### Density of states near the Fermi level and net spin moment per atom computed for crystals that contain nickel

Below are the density of states near the Fermi level and net spin moment per atom of 8 crystals that contain nickel. The calculations used LDA (VWN) as implemented in FLEUR. The geometries used here come from earlier relaxations with PBE. Mean atomic masses need no calculation of the kind above. They are read off the chemical formula.

```
crystal             mean atomic mass (u)  DOS within 0.2 eV of the Fermi level (states/eV per atom)  net moment per atom (μB)
FeNi (R-3m)                        57.27                                                       0.96                     1.580
FeCoNi (P3m1)                      57.82                                                       1.07                     1.612
FeNi3 (Cu3Au type)                 57.98                                                       0.79                     1.174
MnGaNi2 (Heusler)                  60.51                                                       0.71                     1.012
Fe2NiRu (P4/mmm)                   67.86                                                       1.83                     1.545
GdNiRuSi2 (I-4m2)                  74.64                                                       0.54                     1.414
Co2NiCu4Pt (P4mm)                  78.23                                                       0.78                     0.494
NiPt (R-3m)                       126.89                                                       1.64                     0.489
```

There is a tendency for the net spin moment per atom to be smaller when the mean atomic mass is higher. The tendency does not hold for Fe2NiRu and FeNi3. Although Fe2NiRu has a higher mean atomic mass (67.86 u against 57.98 u), its net spin moment per atom of 1.545 μB is larger than the 1.174 μB of FeNi3. Of all entries, FeCoNi has the largest net spin moment per atom (1.612 μB) and NiPt the smallest net spin moment per atom (0.489 μB).